We calculate the longitudinal speed of sound, elastic constant C12 and elastic constant C11 of 6 crystals of space group I4/mmm that contain nickel with r2SCAN, using the unnamed code, and collect the results in the table below. The mean atomic mass is not a result of the calculations. It follows directly from the formula.

```
crystal	mean atomic mass (u)	longitudinal speed of sound (km/s)	C12 (GPa)	C11 (GPa)
LiNi8	53	5.94	64	320
NbAl5Ni2	43	7.32	70	276
Ni8W	73	5.83	115	410
NiCu2Ag	73	4.78	135	191
NiCu2Pt	95	4.66	193	245
TaNi3	89	5.55	218	330
```

You can see a tendency for the mean atomic mass to be lower where the longitudinal speed of sound is higher. The tendency breaks for TaNi3 and NiCu2Ag. With 5.55 km/s against 4.78 km/s, the longitudinal speed of sound of TaNi3 is higher, yet its mean atomic mass (89 u) is higher than that of NiCu2Ag (73 u). Of all entries, NbAl5Ni2 shows the highest longitudinal speed of sound (7.32 km/s) and NiCu2Pt the lowest (4.66 km/s).